Calculations with PBE in VASP gave the distance to the site's neighbours and maximum gap near the Fermi level shown here. The table contains 11 point defects in crystals that contain sulfur.

| crystal | crystal structure | defect | mean distance to neighbours (Å) | max. gap near the Fermi level (eV) |
|---|---|---|---|---|
| CaLu2S4 | spinel | Zn-doped, cell of 28 atoms | 2.457 | 2.488 |
| ZnS | P6_3mc | 5.56% Br | 2.692 | 1.739 |
| MgCd3S4 | Amm2 | 8.33% In | 2.577 | 1.305 |
| Al2Ga2Se3S3 | P1 | 16.7% Cl | 2.716 | 1.049 |
| CdS | wurtzite | 12.5% Br | 2.890 | 0.962 |
| AlAgSeS | Cc | 25% Si | 2.378 | 0.917 |
| MgCdS2 | R3m | Bi-doped, cell of 28 atoms | 2.826 | 0.811 |
| CsSbS2 | P2_1/c | 12.5% Cl | 3.195 | 0.734 |
| Sb4Te3S3 | – | Pb-doped, sheet, cell of 20 atoms | 3.118 | 0.704 |
| SiSeS | – | I-doped, sheet, cell of 36 atoms | 2.933 | 0.610 |
| SnPb4S5 | R-3m | 6.67% Br | 3.210 | 0.280 |

SnPb4S5 with 6.67% Br has the largest distance to the site's neighbours, with 3.210 Å. AlAgSeS with 25% Si has the smallest, with 2.378 Å. Crystals with a larger distance to the site's neighbours mostly have a smaller maximum gap near the Fermi level. This is a tendency, and exceptions occur. Against the trend, the maximum gap near the Fermi level of ZnS with 5.56% Br is larger than that of AlAgSeS with 25% Si, at 1.739 eV against 0.917 eV. This holds although the distance to the site's neighbours of ZnS with 5.56% Br is larger, at 2.692 Å against 2.378 Å.